For this exercise we computed the elastic constant C44 and volume per atom of 12 crystals that contain carbon with PET-OMAD-S, using UPET 0.3.1, and collected the results in the following table. The column with the mean atomic mass is derived from the formula and does not come from the calculations.

| crystal | structure | mean atomic mass (u) | C44 (GPa) | volume per atom (Å³) |
|---|---|---|---|---|
| Al4TeSeC2 | R3m | 42.3 | 20.32 | 17.79 |
| Ge9Sn4C3 | P3m1 | 72.8 | 31.68 | 20.81 |
| HfTa2Si3C6 | P3m1 | 58.1 | 39.92 | 12.47 |
| Si3Sn2C5 | R3m | 38.2 | 95.05 | 12.51 |
| TaNbC2 | P4/nmm | 74.5 | 106.50 | 10.99 |
| TaNb2VC4 | I-4m2 | 58.2 | 114.63 | 10.51 |
| Ti2C | Fd-3m | 35.9 | 129.14 | 13.02 |
| HfTi2CN2 | I4/mmm | 52.4 | 135.28 | 10.35 |
| TiB12C2 | R-3m | 13.4 | 148.25 | 7.64 |
| Nb5C2N3 | R-3m | 53.1 | 158.40 | 10.77 |
| Ti3Nb2CN4 | R3m | 39.7 | 189.71 | 9.90 |
| TaW2CN2 | P-6m2 | 98.1 | 207.02 | 10.34 |

On the whole, the volume per atom falls as the elastic constant C44 rises: where the elastic constant C44 is higher, the volume per atom is usually smaller. Not every pair follows the trend. Compare Ti2C and HfTa2Si3C6: the elastic constant C44 is 129.14 GPa for Ti2C and 39.92 GPa for HfTa2Si3C6, while the volume per atom is 13.02 Å³ and 12.47 Å³, so here the volume per atom is larger for the crystal whose elastic constant C44 is higher. Another counterexample is found in Nb5C2N3 and HfTi2CN2, since Nb5C2N3 has the higher elastic constant C44 of the two (158.40 GPa, compared with 135.28 GPa for HfTi2CN2) and yet its volume per atom, 10.77 Å³, is larger than the 10.35 Å³ of HfTi2CN2. As for the elastic constant C44, the two ends of the range are marked by TaW2CN2 with 207.02 GPa and by Al4TeSeC2 with 20.32 GPa.